## A table of crystals that contain tin with minimum direct gaps

The minimum direct gaps below are computed values. We got them with HSE06 in VASP, for 12 crystals that contain tin. The structures weren't relaxed with the same method. That was done beforehand with PBEsol. One column doesn't come from the calculations: the mean atomic mass. You get that from the formula. One thing to keep in mind. These calculations do not tell us whether every one of these crystals can be made. Some exist only on paper.

\begin{tabular}{lrr}
\hline
crystal & mean atomic mass (u) & minimum direct gap (eV) \\
\hline
Lu2Sn2O7 (Fd-3m) & 63.58 & 4.4 \\
HfSn3Se2S6 (C2) & 73.74 & 1.0 \\
BaZr2SnO6 (Amm2) & 53.45 & 4.5 \\
CdSnO3 (R-3) & 55.82 & 2.9 \\
CsSnCl3 (cubic perovskite) & 71.59 & 1.4 \\
HfSn3O8 (C222) & 55.22 & 4.2 \\
SnPb4Te5 (I4/mmm) & 158.55 & 0.7 \\
SiSn3C4 (P-43m) & 54.03 & 2.4 \\
HfSn3O8 (Cmmm) & 55.22 & 3.6 \\
CdSnSbP (R3m) & 95.96 & 0.6 \\
Mg2SiSnN4 (I-4) & 31.43 & 3.7 \\
Ge4SnTe4S (R3m) & 95.17 & 0.7 \\
\hline
\end{tabular}

Which crystal has the largest minimum direct gap? That's BaZr2SnO6, at 4.5 eV. The smallest belongs to CdSnSbP, at 0.6 eV. Put the minimum direct gap next to the mean atomic mass. Mostly, when one goes up, the other goes down.

Here's an exception. The minimum direct gap of Lu2Sn2O7, 4.4 eV, is larger than the 2.4 eV of SiSn3C4. Even so, the mean atomic mass of Lu2Sn2O7 is higher: 63.58 u, where SiSn3C4 has 54.03 u. Average the minimum direct gap over the 5 crystals that contain oxygen. You get 3.9 eV. Over the rest, 1.5 eV.